## Phosphorus interstitials: calculated maximum shift of a host atom and defect formation energy

The table lists the maximum shift of a host atom and defect formation energy of 8 phosphorus interstitials, as calculated at the PBE level with the unnamed plane-wave code.

```
crystal,crystal structure,defect,max. shift of a host atom (Å),defect formation energy (eV)
Ca4BiPO,I4mm,"P interstitial, cell of 36 atoms",1.1,0.9
Ga4P3N,P-4m2,"P interstitial, cell of 33 atoms",0.9,1.2
Ru2SbP,Pmn2_1,"P interstitial, cell of 33 atoms",0.8,1.7
AgP2,P2_1/c,"P interstitial, cell of 25 atoms",1.5,2.5
AlGaPN,P3m1,"P interstitial, +0.8% biaxial strain in the (0001) plane, cell of 33 atoms",1.0,2.5
Al2Ga5As6P,R3m,"P interstitial, cell of 43 atoms",0.8,2.9
AlInP2,P-4m2,"P interstitial, cell of 33 atoms",1.0,3.2
GaIn2B3P3N3,P31m,"P interstitial, cell of 37 atoms",1.1,4.1
```

The defect formation energy and the maximum shift of a host atom appear to be unrelated within this set.

The defects are treated as neutral, and their energies refer to atoms exchanged with the pure elements.